The table below lists the maximum zone-centre phonon frequency without LO shift, degree of spin polarisation near the Fermi level, net spin moment per atom and minimum optical phonon frequency of 9 crystals that contain chromium, calculated with PBE in the unnamed code.

| crystal | max. phonon at Γ, no LO shift (cm⁻¹) | degree of spin polarisation (%) | net moment per atom (μB) | min. optical phonon at Γ (cm⁻¹) |
|---|---|---|---|---|
| CrCo2Si (Heusler) | 303.6 | 99.8 | 1.0 | 239.37 |
| Zr2CrB2 (P4/mbm) | 660.4 | 47.3 | 0.2 | 116.21 |
| TaCrC2 (P4/mmm) | 637.8 | 44.5 | 0.5 | 164.44 |
| ZrCrN2 (P-3m1) | 551.0 | 40.3 | 0.6 | 163.26 |
| CrSb (NiAs type) | 266.5 | 30.7 | 1.4 | 131.13 |
| Na2CrFeF6 (C2/m) | 464.4 | 22.8 | 0.8 | -262.14 |
| Nb3Cr2N5 (C2/m) | 562.7 | 18.2 | 0.5 | -75.55 |
| Sc6Cr2CN (Fm-3m) | 450.1 | 14.9 | 1.0 | -42.45 |
| Nb3CrC2N2 (P-6m2) | 718.3 | 13.5 | 0.2 | 74.49 |

Crystals with a higher degree of spin polarisation near the Fermi level tend to have a higher minimum optical phonon frequency as well. An exception is Na2CrFeF6: its degree of spin polarisation near the Fermi level (22.8 %) is higher than that of Nb3CrC2N2 (13.5 %), yet its minimum optical phonon frequency (-262.14 cm⁻¹) is lower than that of Nb3CrC2N2 (74.49 cm⁻¹). The minimum optical phonon frequency ranges from -262.14 cm⁻¹ for Na2CrFeF6 to 239.37 cm⁻¹ for CrCo2Si.

The table reports imaginary phonon frequencies as negative numbers. Where such a value occurs, the corresponding structure is not stable in this form. The present calculations give no indication of whether every crystal considered can be synthesised. Some exist only as hypothetical structures.